Table: gap between filled and empty levels, defect formation energy and maximum shift of a host atom, oxygen interstitials

The table lists gap between filled and empty levels, defect formation energy and maximum shift of a host atom for 7 oxygen interstitials, all calculated with r2SCAN in the unnamed plane-wave code.

| crystal | crystal structure | defect | gap between filled and empty levels (eV) | defect formation energy (eV) | max. shift of a host atom (Å) |
|---|---|---|---|---|---|
| Si6Ge3Sn | Imm2 | O interstitial, cell of 31 atoms | 0.348 | -3.1 | 0.43 |
| BaCuN | C2/c | O interstitial, cell of 37 atoms | 0.000 | -2.2 | 0.30 |
| InCuSe2 | P-4m2 | O interstitial, cell of 33 atoms | 0.072 | 0.0 | 0.49 |
| Ba3SrMo4O16 | P1 | O interstitial, cell of 25 atoms | 3.417 | 1.2 | 0.78 |
| ThSiO4 | I4_1/amd | O interstitial, cell of 37 atoms | 5.012 | 1.6 | 0.51 |
| TiZnO3 | R-3 | O interstitial, cell of 41 atoms | 3.212 | 1.9 | 0.62 |
| NbAlO4 | Pbcn | O interstitial, cell of 49 atoms | 3.019 | 2.7 | 0.56 |

The O interstitial in NbAlO4 has the highest defect formation energy, at 2.7 eV. The O interstitial in Si6Ge3Sn has the lowest, at -3.1 eV. Where the maximum shift of a host atom is larger, the defect formation energy tends to be higher as well. The trend fails for the O interstitial in Ba3SrMo4O16 and the O interstitial in NbAlO4. Although the maximum shift of a host atom of the O interstitial in Ba3SrMo4O16 is larger (0.78 Å, against 0.56 Å), its defect formation energy is lower, at 1.2 eV against 2.7 eV. For the 4 entries that contain oxygen, the mean defect formation energy comes to 1.9 eV, against -1.8 eV for the others. Each defect is neutral, and its energy assumes atoms are exchanged with the pure elements.